# Table of transverse speed of sound and elastic constant C44 for crystals of three elements

We list 15 crystals of three elements in the table below. Each row shows the transverse speed of sound and elastic constant C44 of one crystal. These values were computed with MACE-MPA-0 in MACE.

| crystal | structure | transverse speed of sound (km/s) | C44 (GPa) |
|---|---|---|---|
| CsTe2Se6 | R-3m | 0.94 | 2 |
| Cs2HfCl6 | Fm-3m | 1.03 | 4 |
| CsNaI2 | P-3m1 | 1.19 | 6 |
| KLuTe2 | R-3m | 1.72 | 16 |
| Ba3GaO5 | I4/mcm | 1.89 | 17 |
| LuPdGe | P6_3mc | 1.95 | 44 |
| Ta2FeRu | P4/mmm | 2.14 | 79 |
| Nb2FeRu | P4/mmm | 2.14 | 54 |
| Ti6GaPb | Pm-3 | 2.45 | 37 |
| Ta6SiGe | Pm-3 | 2.61 | 91 |
| Al2CuIr | P4/mmm | 2.66 | 99 |
| GaInP2 | R3m | 2.82 | 31 |
| Fe6Ge2C | P-62m | 2.88 | 97 |
| Al5P4N | R3m | 4.04 | 38 |
| Al2CoRu | P4mm | 4.05 | 120 |

The table shows a tendency. The transverse speed of sound mostly grows with the elastic constant C44. Ta2FeRu and GaInP2 form an exception. Ta2FeRu has the higher elastic constant C44 of the two, with 79 GPa against 31 GPa. Its transverse speed of sound, however, is lower, with 2.14 km/s against 2.82 km/s.